## Table of formation energy and band gap for crystals of space group Amm2 that contain selenium

This table holds the formation energy and band gap of 15 crystals of space group Amm2 that contain selenium. The numbers come from PBE calculations run in VASP. The mean atomic mass is not a calculated result. It follows from the formula.

```
crystal     formation energy (eV/atom)  band gap (eV)  mean atomic mass (u)
Ba2Zr2Se5S                      -1.636            0.0                    88
Zr2HfTiSe8                      -1.167            0.3                    87
Mg2Zn2SeS3                      -1.059            2.1                    44
MgZn3SeS3                       -0.926            1.8                    49
Li3PSeS3                        -0.893            2.4                    28
ZrHfTi2Se8                      -0.891            0.0                    83
KNa2Se3                         -0.842            0.3                    54
Zn3CdSeS3                       -0.702            1.0                    60
AlGaIn6Se8                      -0.525            0.5                    89
GaInTeSe                        -0.388            0.0                    98
Cd2TeSe                         -0.372            0.0                   108
Zn2TeSe                         -0.308            0.0                    84
CdHg3SeS3                       -0.255            0.0                   111
Hg2TeSe                         -0.022            0.0                   152
Ag2Au2TeSe                       0.004            0.0                   136
```

- As a rule, a higher mean atomic mass comes with a higher formation energy. There may be exceptions.
- Compare Ba2Zr2Se5S (mean atomic mass 88 u, formation energy -1.636 eV/atom) with KNa2Se3 (mean atomic mass 54 u, formation energy -0.842 eV/atom). Ba2Zr2Se5S has the higher mean atomic mass, yet the lower formation energy.
- Going down a group gives this series: Zn2TeSe -0.308 eV/atom, Cd2TeSe -0.372 eV/atom, Hg2TeSe -0.022 eV/atom. The formation energy shows no steady rise or fall.

Band gaps from PBE are usually smaller than measured ones. Keep in mind that some of these crystals exist only on paper. Calculations like these cannot tell whether all of them can be made.